**Data set on crystals of three elements, with net spin moment per atom and degree of spin polarisation near the Fermi level**

revPBE calculations in GPAW gave the net spin moment per atom and degree of spin polarisation near the Fermi level listed here for 14 crystals of three elements. These calculations used structures relaxed previously with PBEsol. The mean atomic mass was derived from the formula alone.

```
crystal          net moment per atom (μB)  mean atomic mass (u)  degree of spin polarisation (%)
VAlO3 (R-3)                         0.400                    25                            100.0
NbVO4 (Cmmm)                        0.307                    35                             82.9
LaTiO3 (P3m1)                       0.200                    47                             98.9
TiTaO4 (Cmmm)                       0.110                    49                             49.8
HfVO4 (P4/mmm)                      0.167                    49                            100.0
Fe4Si3Sn (R3)                       0.503                    53                             71.4
Fe3Co2Ni (Cmmm)                     2.022                    57                             70.0
YScFe4 (F-43m)                      0.903                    60                             13.2
LaScFe4 (F-43m)                     1.169                    68                             27.9
MnCoAs4 (P2/m)                      0.147                    69                             60.1
Ta2CrC3 (Immm)                      0.354                    75                             11.9
CrCdSe2 (R3m)                       1.000                    81                            100.0
Fe2Co3Pt (Cmmm)                     1.825                    81                             63.5
CrCdTe2 (R3m)                       1.000                   105                            100.0
```

The mean atomic mass and the degree of spin polarisation near the Fermi level did not follow each other in any clear way here.